We calculate the gap between filled and empty levels and change in volume per atom of 12 sulfur-doped crystals with r2SCAN+D3(BJ)-ATM, using the unnamed plane-wave code, and collect the results in the table below.

```
crystal	crystal structure	defect	gap between filled and empty levels (eV)	change in volume (%)
Sr3Al2O6	I4/mmm	S-doped, cell of 44 atoms	2.016	3.74
LaClO	P4/nmm	S-doped, cell of 48 atoms	0.875	0.18
Ba2LaTaO6	R-3	S-doped, cell of 30 atoms	3.279	3.31
Al4GaInAs2P4	C2	S-doped, cell of 36 atoms	0.000	-0.72
Ta2O5	Cmmm	S-doped, cell of 42 atoms	2.096	0.08
GaSb	zinc blende	S-doped, cell of 32 atoms	0.000	-0.78
Sb2TeSe2	R3m	S-doped, cell of 35 atoms	0.562	-0.50
KMo3Se3	P6_3/m	S-doped, cell of 28 atoms	0.000	-0.62
KNbO3	P4mm	S-doped, cell of 40 atoms	1.321	3.32
CaPdBN	P4/nmm	S-doped, cell of 32 atoms	0.000	2.61
Ga4GeSb2Se	I-42m	S-doped, cell of 40 atoms	0.000	-0.75
Sb2Te2Se	R-3m	S-doped, cell of 35 atoms	0.297	-1.04
```

In most cases a larger gap between filled and empty levels comes with a larger change in volume per atom. S-doped Sb2TeSe2 departs from this tendency. Its gap between filled and empty levels is larger than that of S-doped CaPdBN (0.562 eV against 0.000 eV), but its change in volume per atom is smaller (-0.50 % against 2.61 %). Grouping the 5 crystals that contain oxygen gives a mean gap between filled and empty levels of 1.917 eV. Outside this group the mean is 0.123 eV.